# Mean nearest-neighbour distances for crystals with the rock-salt structure

The following table gives mean nearest-neighbour distances for 16 crystals with the rock-salt structure. These are calculated values, obtained with SevenNet at the SevenNet-l3i5+D3(BJ) level. Mean atomic mass is included for reference. It is set by the formula and is not a calculated quantity.

| crystal | mean nearest-neighbour distance (Å) | mean atomic mass (u) |
|---|---|---|
| MgO | 2.1022 | 20.2 |
| NaF | 2.3118 | 21.0 |
| KF | 2.6722 | 29.0 |
| CaS | 2.8197 | 36.1 |
| ZnO | 2.1515 | 40.7 |
| SrO | 2.5798 | 51.8 |
| CaSe | 2.9399 | 59.5 |
| SrS | 2.9947 | 59.8 |
| CdS | 2.7157 | 72.2 |
| CsF | 3.0273 | 76.0 |
| BaO | 2.7844 | 76.7 |
| RbBr | 3.4399 | 82.7 |
| SrSe | 3.1096 | 83.3 |
| CsCl | 3.4947 | 84.2 |
| BaS | 3.1940 | 84.7 |
| SrTe | 3.3098 | 107.6 |

On the whole, crystals with a larger mean nearest-neighbour distance also have a higher mean atomic mass. SrS and BaO are an exception: the mean nearest-neighbour distance of SrS is larger (2.9947 Å against 2.7844 Å), but its mean atomic mass of 59.8 u is lower than that of BaO (76.7 u). Going down the group, with only one element changing, the mean nearest-neighbour distance rises at each step: CaS 2.8197 Å, SrS 2.9947 Å, BaS 3.1940 Å.